The defect formation energy, gap between filled and empty levels and maximum shift of a host atom listed here for 15 point defects in crystals that contain tungsten are calculated values (rVV10, the unnamed code).

```
crystal       crystal structure                                            defect  defect formation energy (eV)  gap between filled and empty levels (eV)  max. shift of a host atom (Å)
WMo3Te4Se4                 P3m1                  W interstitial, cell of 37 atoms                          3.47                                     0.000                           1.47
W4Te5S3                    P3m1         S vacancy (site 2 of 3), cell of 47 atoms                          3.77                                     0.000                           0.06
WMoTe3S                    P3m1                      Mo vacancy, cell of 23 atoms                          3.18                                     0.000                           0.17
WMoO6                        Pm         O vacancy (site 6 of 6), cell of 31 atoms                          3.61                                     0.000                           0.51
WMo3Te5S3                    Cm        Mo vacancy (site 1 of 3), cell of 23 atoms                          3.27                                     0.000                           0.44
WMoSe4                    P-6m2                 Se interstitial, cell of 25 atoms                          3.86                                     0.000                           0.33
WMo3Te6Se2                 P3m1        Mo vacancy (site 1 of 3), cell of 35 atoms                          3.14                                     0.000                           0.23
WMoSe3S                    P3m1                       S vacancy, cell of 23 atoms                          3.36                                     0.064                           0.06
W3MoS8                    P-6m2         W vacancy (site 2 of 2), cell of 35 atoms                          5.15                                     0.069                           0.33
WMoS4                     P-3m1         S vacancy (site 3 of 4), cell of 35 atoms                          3.01                                     0.153                           0.08
WMo3Te8                    Pmm2        Te vacancy (site 3 of 4), cell of 23 atoms                          2.72                                     0.157                           0.10
W2Mo2Te5Se2S                 Cm        Te vacancy (site 5 of 5), cell of 23 atoms                          2.11                                     0.301                           0.18
WMoTe4                     C2/m        Te vacancy (site 3 of 4), cell of 23 atoms                          2.73                                     0.347                           0.21
WMo3Te7Se                  P3m1  W-on-Mo antisite (site 3 of 3), cell of 36 atoms                          0.51                                     0.386                           0.01
W2Se3S                     P3m1        Se vacancy (site 1 of 3), cell of 23 atoms                          2.73                                     0.591                           0.11
```

Crystals with a larger gap between filled and empty levels tend to have a lower defect formation energy. An exception: the W vacancy in W3MoS8 has a larger gap between filled and empty levels than the Mo vacancy in WMoTe3S (0.069 eV against 0.000 eV), yet its defect formation energy is higher (5.15 eV against 3.18 eV). The defect formation energy is highest for the W vacancy in W3MoS8 (5.15 eV) and lowest for the W-on-Mo antisite in WMo3Te7Se (0.51 eV). Reference for defect energies: neutral defects, atoms exchanged with the pure elements.